Calculated maximum atomic spin moments of crystals of space group Pmmm

Calculations with r2SCAN, run in VASP 6.6.1, supply the maximum atomic spin moments of the 12 crystals of space group Pmmm in the table. A prior relaxation with PBEsol supplies the crystal structures for these calculations. We derive the mean atomic mass from the formula rather than from the calculations.

```
crystal        max. spin moment of an atom (μB)  mean atomic mass (u)
MnFeAu2                                     4.1                   126
MnCoNi2Pd2Pt2                               3.9                   104
MnFe2Ni5                                    3.5                    58
MnCoNi2                                     3.5                    58
CdFePb2O4                                   3.3                    81
Fe2PdPt                                     3.2                   103
Fe3Ni4Pt                                    3.1                    75
Fe2CoPt                                     3.0                    91
Sr2MnGaO5F                                  2.8                    40
Co2NiPd                                     2.0                    71
Ta2NbVO8                                    2.0                    53
Nb2VWO8                                     1.9                    46
```

Nb2VWO8 has the smallest maximum atomic spin moment of the set and MnFeAu2 the largest, with 1.9 μB and 4.1 μB. Crystals with a larger maximum atomic spin moment tend to have a higher mean atomic mass as well. MnFe2Ni5 and Fe2CoPt run against this trend: MnFe2Ni5 has the larger maximum atomic spin moment (3.5 μB against 3.0 μB), yet its mean atomic mass is lower, 58 u against 91 u. The 5 crystals that contain manganese have a mean maximum atomic spin moment of 3.6 μB, the others one of 2.6 μB.